### Calculated values of volume per atom and density, crystals that contain aluminium

This table collects calculated volume per atom and density for 7 crystals that contain aluminium. The calculations used r2SCAN+rVV10 and were carried out in VASP 6.6.1. The mean atomic mass is not a calculated result but follows directly from the formula. These calculations do not establish that every crystal listed can be made. Some are known only on paper.

```json
[
  {"crystal": "YAlNi", "structure": "P-62m", "volume per atom (Å³)": 17.89, "density (g/cm³)": 5.4, "mean atomic mass (u)": 58},
  {"crystal": "Al2In2SbP3", "structure": "Pm", "volume per atom (Å³)": 24.88, "density (g/cm³)": 4.2, "mean atomic mass (u)": 62},
  {"crystal": "ZrTiAl6", "structure": "I4mm", "volume per atom (Å³)": 16.30, "density (g/cm³)": 3.8, "mean atomic mass (u)": 38},
  {"crystal": "AlB2SbN2", "structure": "Cm", "volume per atom (Å³)": 15.83, "density (g/cm³)": 3.5, "mean atomic mass (u)": 33},
  {"crystal": "AlB2AsN2", "structure": "Cm", "volume per atom (Å³)": 14.06, "density (g/cm³)": 3.0, "mean atomic mass (u)": 25},
  {"crystal": "AlB2PN2", "structure": "Cm", "volume per atom (Å³)": 13.33, "density (g/cm³)": 2.2, "mean atomic mass (u)": 18},
  {"crystal": "AlB5PN5", "structure": "Cm", "volume per atom (Å³)": 11.96, "density (g/cm³)": 2.1, "mean atomic mass (u)": 15}
]
```

Crystals with a higher mean atomic mass tend to have a higher density as well, though not without exception. The tendency does not hold for Al2In2SbP3 and YAlNi. Although Al2In2SbP3 has a higher mean atomic mass (62 u against 58 u), its density is lower (4.2 g/cm³ against 5.4 g/cm³). Although the atoms of Al2In2SbP3 are heavier on average than those of YAlNi, they take up more room, at 24.88 Å³ against 17.89 Å³. This is why Al2In2SbP3 has the lower density. A mean density of 2.7 g/cm³ is found for the 4 crystals that contain boron. The other crystals average 4.5 g/cm³. The largest and smallest values of density are found for YAlNi (5.4 g/cm³) and AlB5PN5 (2.1 g/cm³) respectively.